Table of elastic constant C44 and lattice parameter a for crystals with the fluorite structure

Listed are 12 crystals with the fluorite structure and their elastic constant C44 and lattice parameter a. The calculations used PBEsol and were carried out in CP2K.

| crystal | C44 (GPa) | a (Å) |
|---|---|---|
| PbCl2 | 7.90 | 6.995 |
| NiSi2 | 74.74 | 5.394 |
| HgF2 | 8.64 | 5.571 |
| CoSi2 | 91.52 | 5.325 |
| SrCl2 | 9.84 | 6.962 |
| CeO2 | 59.08 | 5.417 |
| PdSn2 | 18.78 | 6.555 |
| AgSn2 | 2.48 | 6.778 |
| IrSn2 | 31.86 | 6.439 |
| RhSn2 | 24.52 | 6.449 |
| BaF2 | 20.63 | 6.172 |
| BaCl2 | 10.84 | 7.326 |

At one end of the elastic constant C44 column stands CoSi2 with 91.52 GPa. At the other end stands AgSn2 with 2.48 GPa. The elastic constant C44 mostly runs against the lattice parameter a. A larger lattice parameter a usually comes with a lower elastic constant C44. Compare PdSn2 with HgF2. With 6.555 Å against 5.571 Å, PdSn2 has the larger lattice parameter a. Its elastic constant C44, however, is higher, at 18.78 GPa against 8.64 GPa. Taken as a group, the 3 crystals that contain chlorine have a mean elastic constant C44 of 9.53 GPa. The remaining crystals have a mean of 36.92 GPa.